## Band gap and electronic permittivity in a set of crystals with the zinc-blende structure

The band gap and electronic permittivity shown here for 8 crystals with the zinc-blende structure were obtained by calculation, with LDA as the method and Quantum ESPRESSO 7.5 as the program. Before these calculations, the structures had been relaxed with a different method, PBE.

```
crystal,band gap (eV),electronic relative permittivity
BN,4.41,4.542
AlN,3.25,4.570
GaN,1.56,6.155
AlP,1.50,8.390
BP,1.20,9.161
AlAs,1.41,9.817
BAs,1.14,9.856
GaP,1.36,11.359
```

On the whole, crystals with a higher electronic permittivity have a smaller band gap, though there are exceptions. The tendency does not always hold. For AlAs the electronic permittivity is 9.817, for BP it is 9.161. The band gap of AlAs is 1.41 eV, which is larger than the 1.20 eV of BP. Consider the series AlN 4.570, AlP 8.390, AlAs 9.817. Only one element changes, moving down its group, and each step brings a larger value of the electronic permittivity.